The values in the table come from PBEsol calculations in GPAW 26.7.0 and give the outward shift of the neighbours and maximum shift of a host atom of 11 phosphorus vacancies.

\begin{tabular}{lrrrr}
\hline
crystal & crystal structure & defect & mean outward shift of neighbours (Å) & max. shift of a host atom (Å) \\
\hline
SrCuP & P6\_3/mmc & P vacancy, cell of 23 atoms & 0.25 & 0.2 \\
B6P & R-3m & P vacancy, cell of 27 atoms & 0.03 & 0.0 \\
TaNb3P4 & Cm & P vacancy (site 1 of 4), cell of 23 atoms & 0.01 & 0.0 \\
MgCuP & Pnma & P vacancy, cell of 23 atoms & -0.04 & 0.2 \\
TiPN3 & Amm2 & P vacancy, cell of 29 atoms & -0.05 & 1.0 \\
AlInAsP & Pm & P vacancy (site 1 of 3), cell of 23 atoms & -0.08 & 0.8 \\
SiP & – & P vacancy (site 1 of 3), sheet, cell of 35 atoms & -0.16 & 0.4 \\
AlIn3P4 & P-43m & P vacancy, cell of 31 atoms & -0.18 & 0.4 \\
In3As2P & P3m1 & P vacancy, cell of 23 atoms & -0.21 & 0.7 \\
Al6AsP5 & P3m1 & P vacancy (site 2 of 5), cell of 47 atoms & -0.21 & 0.6 \\
FePS3 & – & P vacancy, sheet, cell of 29 atoms & -0.39 & 1.0 \\
\hline
\end{tabular}

Crystals with a larger maximum shift of a host atom tend to have a smaller outward shift of the neighbours, though the relation is not strict. The P vacancy in TiPN3 and the P vacancy in Al6AsP5 go against this tendency: the P vacancy in TiPN3 has the larger maximum shift of a host atom (1.0 Å against 0.6 Å), yet its outward shift of the neighbours is larger (-0.05 Å against -0.21 Å).